The table lists the density, effective electron mass, minimum direct gap and mean nearest-neighbour distance of 7 crystals of space group Pmm2. All values were calculated with PBE in GPAW 26.7.0.

| crystal | density (g/cm³) | electron mass (mₑ) | minimum direct gap (eV) | mean nearest-neighbour distance (Å) |
|---|---|---|---|---|
| BaSrZr2O6 | 5.7 | 0.6 | 3.5 | 2.2387 |
| BaTiH2Se2 | 5.6 | 0.7 | 0.7 | 2.2538 |
| YAgSO | 5.4 | 0.5 | 1.2 | 2.3109 |
| Al4SbAs3 | 3.8 | 0.2 | 0.9 | 2.5108 |
| MgZn3O4 | 4.8 | 0.2 | 1.2 | 1.9931 |
| CsLaTeSe | 3.7 | 0.6 | 1.8 | 3.1174 |
| NaYSO | 2.9 | 0.5 | 2.0 | 2.3546 |

- Crystals with a larger mean nearest-neighbour distance mostly have a lower density.
- BaTiH2Se2 and MgZn3O4 break the tendency. With 2.2538 Å, the mean nearest-neighbour distance of BaTiH2Se2 is larger than the 1.9931 Å of MgZn3O4. Its density, 5.6 g/cm³, is higher than the 4.8 g/cm³ of MgZn3O4.
- The mean nearest-neighbour distance is almost equal for YAgSO (2.3109 Å) and NaYSO (2.3546 Å). The density is not: 5.4 g/cm³ for YAgSO, 2.9 g/cm³ for NaYSO.